## Computed volume per atom and net spin moment per atom of selected crystals of two elements

For 7 crystals of two elements, the volume per atom and net spin moment per atom were calculated with AM05 using VASP 6.6.1, and the results are collected in the table below. The mean atomic mass needs no calculation, since it follows from the formula alone.

```
crystal   structure  volume per atom (Å³)  net moment per atom (μB)  mean atomic mass (u)
MnTe      NiAs type                 21.43                      0.00                  91.3
MnB2         P6/mmm                  7.39                      0.00                  25.5
Ti3Mn    Cu3Au type                 15.17                      0.48                  49.6
TiCo3    Cu3Au type                 11.10                      0.57                  56.2
Mn3Ge      P6_3/mmc                 11.45                      1.09                  59.4
FeNi3         Fm-3m                 10.65                      1.09                  58.0
MnAu2        I4/mmm                 15.93                      1.32                 149.6
```

If the crystals are compared in pairs, the one with the higher mean atomic mass usually also has the larger volume per atom. Compare FeNi3 with Ti3Mn: FeNi3 has the higher mean atomic mass (58.0 u against 49.6 u) but the smaller volume per atom (10.65 Å³ against 15.17 Å³). The volume per atom ranges from 7.39 Å³ for MnB2 to 21.43 Å³ for MnTe.